**Mean nearest-neighbour distance, band gap, density of states near the Fermi level and surface energy computed for films that contain antimony**

For 8 films that contain antimony, the table reports the mean nearest-neighbour distance, band gap, density of states near the Fermi level and surface energy, computed at the PBEsol level in VASP.

```
crystal        crystal structure    film  mean nearest-neighbour distance (Å)  band gap (eV)  DOS within 0.2 eV of the Fermi level (states/eV per atom)  surface energy (J/m²)
LaSb(001)              rock salt  19.4 Å                                 3.19            0.0                                                       0.12                  0.579
YSb(001)               rock salt  15.3 Å                                 3.02            0.0                                                       0.13                  0.638
Ag3Sb(100)                  Pmmn   9.6 Å                                 2.89            0.0                                                       0.23                  0.646
Ba2BiSb2(001)               Immm  15.0 Å                                 3.30            0.0                                                       0.50                  0.710
NiSb2(010)                  Pnnm  12.6 Å                                 2.49            0.0                                                       0.52                  0.978
CrSb2(001)                  Pnnm   7.9 Å                                 2.64            0.0                                                       0.67                  0.992
FeSb2(001)                  Pnnm   4.7 Å                                 2.41            0.0                                                       0.74                  1.042
MnNiSb(110)         half-Heusler  10.3 Å                                 2.47            0.0                                                       0.34                  1.440
```

- Values of the surface energy lie between 0.579 J/m², for LaSb(001), and 1.440 J/m², for MnNiSb(110).
- As a tendency, the surface energy is lower for crystals whose mean nearest-neighbour distance is larger.
- Ba2BiSb2(001) and YSb(001) run against the tendency: with a mean nearest-neighbour distance of 3.30 Å against 3.02 Å, Ba2BiSb2(001) has the larger mean nearest-neighbour distance, whereas its surface energy, 0.710 J/m² against 0.638 J/m², is higher.
- A similar mean nearest-neighbour distance does not imply a similar surface energy: NiSb2(010) (2.49 Å, 0.978 J/m²) and MnNiSb(110) (2.47 Å, 1.440 J/m²) are an example.